**Point defects in crystals that contain germanium: distance to the site's neighbours and substitution energy**

For 11 point defects in crystals that contain germanium we tabulate the distance to the site's neighbours and substitution energy. These are computed results, obtained with MACE-MPA-0 using MACE.

| crystal | crystal structure | defect | mean distance to neighbours (Å) | substitution energy (eV) |
|---|---|---|---|---|
| Co4Si3Ge | R3 | Al-doped, cell of 32 atoms | 2.61 | 1.9 |
| Si4Ge5Sn | Cm | Al-doped, cell of 30 atoms | 2.48 | 0.0 |
| SiGe | Pm | Al-doped, cell of 32 atoms | 2.46 | 0.3 |
| Fe2CoGe | F-43m | Si-doped, cell of 32 atoms | 2.44 | −0.8 |
| Si3Ge3N8 | Imm2 | S-doped, cell of 28 atoms | 2.19 | 3.6 |
| HfGeO4 | Cmmm | Ga-doped, −0.8% biaxial strain in the (010) plane, cell of 24 atoms | 2.00 | 0.6 |
| SiGeO4 | Cmmm | Sb-doped, cell of 24 atoms | 2.00 | 4.7 |
| Ge3N4 | Fd-3m | C-doped, cell of 28 atoms | 1.96 | 2.2 |
| SiGe2C | P3m1 | Ga-doped, cell of 36 atoms | 1.92 | 0.2 |
| Si2GeN4 | P2_1/m | Al-doped, cell of 28 atoms | 1.84 | −1.7 |
| SiGe5N8 | R-3m | B-doped, cell of 28 atoms | 1.74 | 0.7 |

Of the crystals listed, Sb-doped SiGeO4 has the highest substitution energy (4.7 eV) and Al-doped Si2GeN4 the lowest (−1.7 eV). In this table there is no clear relation between the distance to the site's neighbours and the substitution energy. For the defects, which are neutral, the energies are quoted relative to exchanging atoms with the pure elements.